### Computed band gap, electron affinity and ionisation energy across films that contain antimony

Below are the band gap, electron affinity and ionisation energy for 16 films that contain antimony, calculated with PBE+D3(BJ) as implemented in CP2K 2026.2. The crystal structures were relaxed beforehand with PBEsol.

```json
[
  {"crystal": "Al2Ga2SbAs3(11-20)", "crystal structure": "R3m", "film": "10.2 Å", "band gap (eV)": 0.522, "electron affinity (eV)": 4.4, "ionisation energy (eV)": 4.89},
  {"crystal": "NaSbTeSe(11-20)", "crystal structure": "R3m", "film": "8.4 Å", "band gap (eV)": 0.980, "electron affinity (eV)": 3.5, "ionisation energy (eV)": 4.47},
  {"crystal": "AlInB2Sb4(010)", "crystal structure": "Cm", "film": "4.0 Å", "band gap (eV)": 0.994, "electron affinity (eV)": 4.0, "ionisation energy (eV)": 5.04},
  {"crystal": "Al2Ga2InSb5(11-20)", "crystal structure": "R3m", "film": "8.8 Å", "band gap (eV)": 0.671, "electron affinity (eV)": 4.0, "ionisation energy (eV)": 4.65},
  {"crystal": "In2SbP(11-20)", "crystal structure": "R3m", "film": "4.4 Å", "band gap (eV)": 1.490, "electron affinity (eV)": 3.6, "ionisation energy (eV)": 5.06},
  {"crystal": "Ga4InSbAs4(11-20)", "crystal structure": "R3m", "film": "4.1 Å", "band gap (eV)": 1.435, "electron affinity (eV)": 3.5, "ionisation energy (eV)": 4.96},
  {"crystal": "Al2In3Sb4As(11-20)", "crystal structure": "R3m", "film": "4.4 Å", "band gap (eV)": 1.335, "electron affinity (eV)": 3.6, "ionisation energy (eV)": 4.96},
  {"crystal": "Al2GaSb2As(100)", "crystal structure": "Imm2", "film": "8.5 Å", "band gap (eV)": 0.847, "electron affinity (eV)": 4.1, "ionisation energy (eV)": 4.94},
  {"crystal": "Ga3Sb2As(100)", "crystal structure": "I-4m2", "film": "4.2 Å", "band gap (eV)": 0.760, "electron affinity (eV)": 4.0, "ionisation energy (eV)": 4.74},
  {"crystal": "CuSbS2(100)", "crystal structure": "Pnma", "film": "15.0 Å", "band gap (eV)": 0.236, "electron affinity (eV)": 4.8, "ionisation energy (eV)": 5.02},
  {"crystal": "In2SbAs(11-20)", "crystal structure": "R3m", "film": "4.5 Å", "band gap (eV)": 1.295, "electron affinity (eV)": 3.5, "ionisation energy (eV)": 4.84},
  {"crystal": "In5Sb2As3(11-20)", "crystal structure": "R3m", "film": "8.9 Å", "band gap (eV)": 0.790, "electron affinity (eV)": 3.9, "ionisation energy (eV)": 4.73},
  {"crystal": "CaCd2Sb2(10-11)", "crystal structure": "P-3m1", "film": "7.1 Å", "band gap (eV)": 0.835, "electron affinity (eV)": 3.7, "ionisation energy (eV)": 4.49},
  {"crystal": "Al4SbAsP2(11-20)", "crystal structure": "R3m", "film": "8.0 Å", "band gap (eV)": 0.891, "electron affinity (eV)": 4.3, "ionisation energy (eV)": 5.20},
  {"crystal": "KSbO2(001)", "crystal structure": "C2/c", "film": "11.5 Å", "band gap (eV)": 1.847, "electron affinity (eV)": 2.6, "ionisation energy (eV)": 4.40},
  {"crystal": "In5SbAs3P(11-20)", "crystal structure": "R3m", "film": "8.7 Å", "band gap (eV)": 0.899, "electron affinity (eV)": 4.0, "ionisation energy (eV)": 4.85}
]
```

Looking at the electron affinity, the extremes are CuSbS2(100) at 4.8 eV and KSbO2(001) at 2.6 eV. Crystals with a larger electron affinity tend to have a smaller band gap, though the trend is not strict. This does not hold for AlInB2Sb4(010) and CaCd2Sb2(10-11): the electron affinity of AlInB2Sb4(010) is larger (4.0 eV compared with 3.7 eV), but its band gap is larger, 0.994 eV against 0.835 eV.